The table lists 9 point defects in crystals that contain tin with their distance to the site's neighbours and density of states near the Fermi level. Every value comes from my PBEsol calculations in GPAW.

```
crystal     crystal structure                      defect  mean distance to neighbours (Å)  DOS within 0.4 eV of the Fermi level (states/eV per atom)
SnPbTe2                  Pmma                      25% In                            3.177                                                      0.229
Ag2AuSn                  P3m1                      25% Cd                            3.105                                                      0.327
CuAg5Sn2               P2_1/m                      25% Bi                            3.008                                                      0.256
SrLiSn               P6_3/mmc                      25% In                            2.938                                                      0.297
Ti2Ga2GeSn               P4mm  As-doped, cell of 24 atoms                            2.767                                                      0.514
LiCdSn               P6_3/mmc                      25% Zn                            2.724                                                      0.218
GeSn              zinc blende                     6.25% P                            2.626                                                      0.137
Ge7SnC4                  P3m1                     8.33% P                            2.482                                                      0.163
Si4Ge5Sn                  R3m  Al-doped, cell of 30 atoms                            2.473                                                      0.106
```

The density of states near the Fermi level ranges from 0.106 states/eV per atom for Al-doped Si4Ge5Sn up to 0.514 states/eV per atom for As-doped Ti2Ga2GeSn. There is a loose tendency for crystals with a higher density of states near the Fermi level to have a larger distance to the site's neighbours too. Compare As-doped Ti2Ga2GeSn with SnPbTe2 with 25% In. The density of states near the Fermi level of As-doped Ti2Ga2GeSn is 0.514 states/eV per atom, that of SnPbTe2 with 25% In 0.229 states/eV per atom, but the distance to the site's neighbours of As-doped Ti2Ga2GeSn, 2.767 Å, is smaller than that of SnPbTe2 with 25% In, 3.177 Å.